Calculated elastic constant C12, Young's modulus and formation energy of crystals of three elements

The table lists the elastic constant C12, Young's modulus and formation energy of 10 crystals of three elements, calculated with optB88-vdW in SIESTA.

\begin{tabular}{lrrr}
\hline
crystal & C12 (GPa) & Young's modulus (GPa) & formation energy (eV/atom) \\
\hline
Y4PN3 (Pm-3m) & 55.6 & 235.93 & -1.82 \\
KPbCl3 (cubic perovskite) & 6.9 & 23.55 & -1.69 \\
Y2InN3 (P-3m1) & 93.9 & 221.47 & -1.48 \\
Y4PTe3 (Pm-3m) & 16.9 & 87.72 & -1.44 \\
RbHgBr3 (cubic perovskite) & 18.2 & 28.81 & -1.42 \\
Sc4GeTe7 (P-3m1) & 22.6 & 60.85 & -1.08 \\
In2SeS (R3m) & 21.8 & 40.38 & -0.63 \\
TaPtSe4 (P-3m1) & 36.4 & 59.76 & -0.54 \\
B2PN (P-4m2) & 30.3 & 471.85 & -0.52 \\
NbSiC2 (P6\_3mc) & 104.6 & 239.87 & 0.06 \\
\hline
\end{tabular}

B2PN has the highest Young's modulus in the table, at 471.85 GPa, and KPbCl3 the lowest, at 23.55 GPa. Crystals with a higher Young's modulus mostly have a higher elastic constant C12 as well. The tendency does not hold between B2PN and Y2InN3: the Young's modulus is 471.85 GPa for B2PN and 221.47 GPa for Y2InN3, but the elastic constant C12 is 30.3 GPa for B2PN and 93.9 GPa for Y2InN3, so B2PN has the lower elastic constant C12. The 3 crystals that contain nitrogen have a mean Young's modulus of 309.75 GPa, the others a mean of 77.28 GPa.